The table below lists the volume per atom, density and band gap of 14 crystals of three elements, all calculated with LAK in VASP 6.6.1.

| crystal | structure | volume per atom (Å³) | density (g/cm³) | band gap (eV) |
|---|---|---|---|---|
| Ni2Mo3Si10 | I4/mmm | 14.645 | 5.2 | 0.00 |
| Al2InN3 | P3m1 | 12.296 | 4.7 | 1.84 |
| YNiGe3 | Cmmm | 18.576 | 6.5 | 0.00 |
| NiSiGe | half-Heusler | 14.651 | 6.0 | 0.00 |
| HfSiO4 | Cmmm | 10.201 | 7.3 | 2.66 |
| AlInO3 | cubic perovskite | 10.013 | 6.3 | 0.00 |
| BaSrPt10 | P6/mmm | 19.988 | 15.1 | 0.00 |
| ZnSn2O3 | C2/m | 17.101 | 5.7 | 1.59 |
| CdPb5Te6 | C2/m | 36.309 | 7.3 | 1.05 |
| SrSnS3 | cubic perovskite | 25.350 | 4.0 | 0.00 |
| HfPbO3 | cubic perovskite | 14.258 | 10.1 | 3.02 |
| La3MgO | Pm-3m | 28.360 | 5.4 | 0.00 |
| Zr2HfN3 | P-3m1 | 12.191 | 9.1 | 0.00 |
| ZnSnN2 | Pmn2_1 | 14.101 | 6.2 | 0.00 |

No clear tendency linked the density to the band gap among these crystals. BaSrPt10 came out with the highest density (15.1 g/cm³), while SrSnS3 had the lowest density (4.0 g/cm³).